Crystals of space group Pm that contain tin and their Young's modulus, lattice parameter b, formation energy and lattice parameter c

The Young's modulus, lattice parameter b, formation energy and lattice parameter c given below for 11 crystals of space group Pm that contain tin were obtained from PBE calculations performed with the unnamed code.

<table>
<tr><th>crystal</th><th>Young's modulus (GPa)</th><th>b (Å)</th><th>formation energy (eV/atom)</th><th>c (Å)</th></tr>
<tr><td>Si7SnC8</td><td>383.0</td><td>3.152</td><td>−0.0761</td><td>10.3559</td></tr>
<tr><td>SiGe2SnO8</td><td>305.8</td><td>2.942</td><td>−1.7696</td><td>9.0555</td></tr>
<tr><td>Si2GeSnO8</td><td>335.4</td><td>2.887</td><td>−1.9908</td><td>8.9831</td></tr>
<tr><td>Ge3SnTe2SeS</td><td>40.1</td><td>4.117</td><td>−0.1945</td><td>8.6421</td></tr>
<tr><td>Ge3SnTe2Se2</td><td>47.1</td><td>4.176</td><td>−0.1961</td><td>8.6075</td></tr>
<tr><td>Ge3SnTe2S2</td><td>39.8</td><td>4.078</td><td>−0.1928</td><td>8.5246</td></tr>
<tr><td>Ge5SnN8</td><td>168.4</td><td>3.170</td><td>0.0962</td><td>8.2837</td></tr>
<tr><td>SiGe3Sn2N8</td><td>147.9</td><td>3.192</td><td>0.0261</td><td>8.2427</td></tr>
<tr><td>Si2Ge3SnN8</td><td>176.8</td><td>3.104</td><td>−0.2154</td><td>8.1235</td></tr>
<tr><td>Si4GeSnN8</td><td>218.5</td><td>3.038</td><td>−0.5638</td><td>7.9661</td></tr>
<tr><td>Ni2Ru2Si2GeSn</td><td>196.1</td><td>3.196</td><td>−0.3352</td><td>6.5557</td></tr>
</table>

The lattice parameter b and the Young's modulus are inversely correlated in this set: a larger lattice parameter b is mostly accompanied by a lower Young's modulus. Si7SnC8 and SiGe2SnO8 depart from this trend: Si7SnC8 has the larger lattice parameter b (3.152 Å against 2.942 Å), yet its Young's modulus is higher (383.0 GPa against 305.8 GPa). Si7SnC8 (3.152 Å) and Ge5SnN8 (3.170 Å) differ little in lattice parameter b. Their Young's moduli, 383.0 GPa and 168.4 GPa, are however clearly distinct. Taking the 3 entries that contain tellurium separately, we obtain a mean Young's modulus of 42.3 GPa, against 241.5 GPa for the rest of the table.